Crystals that contain hafnium: net spin moment per atom, mean nearest-neighbour distance and formation energy

Calculated values of net spin moment per atom, mean nearest-neighbour distance and formation energy for 8 crystals that contain hafnium follow. All runs used PBEsol in VASP.

```
crystal       structure  net moment per atom (μB)  mean nearest-neighbour distance (Å)  formation energy (eV/atom)
HfMnSi2          Pmn2_1                       0.2                                2.438                      −0.605
Hf2CoNi3Si4        C222                       0.1                                2.356                      −0.826
HfGa2Cu2SnO8       Imm2                       0.0                                2.003                      −1.688
Hf2TiTaO8            P2                       0.1                                1.997                      −3.266
Hf2TiMoO8            P2                       0.2                                1.986                      −3.000
HfTi2MoO8          Pmmm                       0.2                                1.985                      −2.888
LiHf2FeO6          Amm2                       0.5                                1.947                      −2.498
HfTi2VO8             Pm                       0.1                                1.835                      −3.002
```

Crystals with a higher formation energy mostly have a larger mean nearest-neighbour distance. One exception: LiHf2FeO6 has a higher formation energy than Hf2TiTaO8 (−2.498 eV/atom against −3.266 eV/atom), while its mean nearest-neighbour distance is smaller (1.947 Å against 1.997 Å). HfMnSi2 has the largest mean nearest-neighbour distance in the table (2.438 Å), and HfTi2VO8 has the smallest (1.835 Å).